This table contains 13 films that contain nickel. Their work function, surface energy and mean nearest-neighbour distance were computed with PBEsol in VASP.

```
crystal,crystal structure,film,work function (eV),surface energy (J/m²),mean nearest-neighbour distance (Å)
CoNiB2(010),Amm2,5.8 Å,5.0,3.17,1.903
CoNi3(100),I4/mmm,3.5 Å,5.0,2.65,2.352
Ti2Ni2SiGe(100),Pmn2_1,5.5 Å,4.6,2.63,2.372
CoNiCu(100),Imm2,3.7 Å,4.5,2.46,2.324
NiCu5(100),C2/m,11.3 Å,4.6,1.92,2.456
AlNi(101),CsCl type,12.2 Å,4.8,1.80,2.447
CoNiSi4(110),I4_1/amd,7.5 Å,5.0,1.78,2.299
CaNi2Si2(100),I4/mmm,5.9 Å,3.9,1.56,2.376
ZnGaNi2(110),P4/mmm,8.1 Å,4.8,1.51,2.419
NiPdGe2(100),Pmn2_1,5.3 Å,4.4,1.40,2.354
NiCu2Sn(100),Pmn2_1,8.5 Å,4.7,1.25,2.551
Ni2AgSn(110),Heusler,4.3 Å,4.6,1.21,2.580
Ni2PdSb4(001),C2/m,10.6 Å,4.6,0.64,2.553
```

The highest surface energy in the table is found for CoNiB2(010) (3.17 J/m²), the lowest for Ni2PdSb4(001) (0.64 J/m²). In most cases, the surface energy is lower where the mean nearest-neighbour distance is larger. An exception is formed by NiCu5(100) and NiPdGe2(100): NiCu5(100) has the larger mean nearest-neighbour distance (2.456 Å against 2.354 Å), yet its surface energy is higher (1.92 J/m² against 1.40 J/m²).